### Calculated ionisation energy and net spin moment per atom of films that contain oxygen

Using the unnamed code with HISS, I obtained ionisation energy and net spin moment per atom for 7 films that contain oxygen. These are listed in the table. For the structures, I used those obtained earlier by relaxation with HSE06.

| crystal | crystal structure | film | ionisation energy (eV) | net moment per atom (μB) |
|---|---|---|---|---|
| CoAs2O6(10-11) | P-31m | 9.1 Å | 9.31 | 0.3 |
| Co2As2O7(110) | C2/m | 5.0 Å | 8.81 | 0.5 |
| La2MgMnO6(11-20) | R-3 | 5.5 Å | 7.50 | 0.3 |
| Ba2CuP2O8(001) | C2/m | 13.2 Å | 7.36 | 0.1 |
| NiMoO4(110) | Cmcm | 9.4 Å | 6.87 | 0.3 |
| MoO2(110) | fluorite | 8.7 Å | 5.57 | 0.7 |
| BaY2NiO5(100) | Immm | 3.7 Å | 5.52 | 0.2 |

The largest value of net spin moment per atom in this set, 0.7 μB, is that of MoO2(110). The smallest, 0.1 μB, is that of Ba2CuP2O8(001). The ionisation energy and the net spin moment per atom do not appear to be related in any clear way here. A pair with similar ionisation energy but distinct net spin moment per atom is MoO2(110) (5.57 eV, 0.7 μB) and BaY2NiO5(100) (5.52 eV, 0.2 μB).